Here we compare minimum direct gaps for 6 crystals of space group Cc. The values come from calculations with r2SCAN, run in GPAW. Before these calculations, the crystal structures had been relaxed with another method, PBE. Mean atomic mass needs no calculation. The formula alone gives it.

```
crystal,mean atomic mass (u),minimum direct gap (eV)
AlGaInN3,42.3,2.02
GaIn2N3,56.9,0.50
GaCuAsCl,60.9,0.61
GaIn2P3,65.4,1.24
AlGa2N3,34.7,2.92
SiGeSnS6,45.8,2.19
```

Minimum direct gap spans from 0.50 eV for GaIn2N3 to 2.92 eV for AlGa2N3. So AlGa2N3 has the largest minimum direct gap and GaIn2N3 the smallest minimum direct gap. There is a tendency here. Crystals with a higher mean atomic mass mostly show a smaller minimum direct gap. GaIn2P3 goes against this. Its mean atomic mass is higher than that of GaIn2N3, 65.4 u against 56.9 u. Yet its minimum direct gap is larger: 1.24 eV against 0.50 eV.